The table below lists the density of states near the Fermi level and substitution energy of 8 point defects in crystals that contain sulfur, calculated with PBE+D3(BJ) in GPAW.

| crystal | crystal structure | defect | DOS within 0.4 eV of the Fermi level (states/eV per atom) | substitution energy (eV) |
|---|---|---|---|---|
| ReSnS4 | P-6m2 | Br-doped, cell of 24 atoms | 0.472 | 1.266 |
| Bi4SeS | P-3m1 | Te-doped, cell of 36 atoms | 0.429 | 0.472 |
| VWTe2S2 | P-6m2 | Cr-doped, cell of 24 atoms | 0.412 | 0.477 |
| TiMoS4 | P-6m2 | As-doped, cell of 24 atoms | 0.325 | 2.209 |
| Sn2TeSeS2 | P3m1 | Bi-doped, −0.75% biaxial strain in the (0001) plane, cell of 24 atoms | 0.278 | −0.032 |
| NbMoS4 | P-6m2 | Sc-doped, cell of 24 atoms | 0.275 | 0.028 |
| Hf2Te2SeS | P3m1 | Zr-doped, cell of 36 atoms | 0.229 | −0.201 |
| TaSn2SeS5 | P3m1 | I-doped, cell of 36 atoms | 0.211 | 0.217 |

Crystals with a higher substitution energy mostly have a higher density of states near the Fermi level as well. An exception is As-doped TiMoS4: its substitution energy is higher than that of Te-doped Bi4SeS (2.209 eV against 0.472 eV), yet its density of states near the Fermi level is lower (0.325 states/eV per atom against 0.429 states/eV per atom). Each defect is neutral, and any atom added or removed comes from or goes to the pure element.